We calculated the distance to the site's neighbours and change in volume per atom of 12 point defects in crystals that contain silicon with GFN1-xTB, using tblite, and the results are collected in the table.

```
crystal,crystal structure,defect,mean distance to neighbours (Å),change in volume (%)
Si4Sn,I-4m2,6.25% Co,2.3241,-4.75
Si3Sn5,P-43m,"B-doped, cell of 32 atoms",2.2703,-3.53
Si4Ge9Sn3,P3m1,8.33% B,2.2125,-2.47
Si5Ge4Sn3,P3m1,16.7% Ga,2.5582,-0.82
Si3Ge4Sn,Amm2,"12.5% Sb, +2.4% biaxial strain in the (001) plane",2.7354,-0.68
SiGe5Sn2,P3m1,5% P,2.5570,-0.61
Si3Ge2Sn,P3m1,25% As,2.5014,-0.25
TaSi3C4,P3m1,"Nb-doped, cell of 32 atoms",2.1994,-0.04
SiGe,P-3m1,"6.25% Ga, −1.2% biaxial strain in the (0001) plane",2.4682,0.65
Si5SnC6,R3,"Sb-doped, cell of 48 atoms",2.2750,1.05
SiC,Imm2,"In-doped, cell of 30 atoms",2.4981,1.48
CoSi,P2_13,"Bi-doped, cell of 32 atoms",2.6726,2.10
```

No crystal in the table exceeds Si3Ge4Sn with 12.5% Sb in distance to the site's neighbours, which reaches 2.7354 Å there, and none falls below Nb-doped TaSi3C4, at 2.1994 Å. In this set, the change in volume per atom does not follow the distance to the site's neighbours in any recognisable way. With distances to the site's neighbours of 2.2703 Å and 2.2750 Å, B-doped Si3Sn5 and Sb-doped Si5SnC6 are nearly level, whereas their changes in volume per atom of -3.53 % and 1.05 % are not.